## Table of densities of states near the Fermi level for crystals that contain silver

This table holds densities of states near the Fermi level for 14 crystals that contain silver. The values come from PW91 calculations in FLEUR. Structure relaxation was done separately, with PBEsol. The column for mean atomic mass is derived from the formula alone.

| crystal | structure | DOS within 0.2 eV of the Fermi level (states/eV per atom) | mean atomic mass (u) |
|---|---|---|---|
| Mg2Ag2CO | R3m | 0.231 | 48.7 |
| AlCu5AgSn | R3m | 0.251 | 71.4 |
| CuAg2Sn | Pmm2 | 0.260 | 99.5 |
| ZnAg3 | Cu3Au type | 0.267 | 97.2 |
| AlCuAg2 | P3m1 | 0.280 | 76.6 |
| AgAuSb | P4/nmm | 0.327 | 142.2 |
| In3AgAu2 | R3m | 0.330 | 141.0 |
| AlAg | R-3m | 0.347 | 67.4 |
| Al5NiAg2 | Pmm2 | 0.359 | 51.2 |
| Zn4Ni3Ag | Cmmm | 0.382 | 68.2 |
| NiAg2Sn | F-43m | 0.416 | 98.3 |
| AgMo3 | P4/mmm | 0.929 | 98.9 |
| Nb3Ag | Cu3Au type | 1.271 | 96.6 |
| Ag2RhRu | P4/mmm | 1.649 | 104.9 |

No clear trend links density of states near the Fermi level and mean atomic mass across these crystals. The highest density of states near the Fermi level belongs to Ag2RhRu, the lowest to Mg2Ag2CO.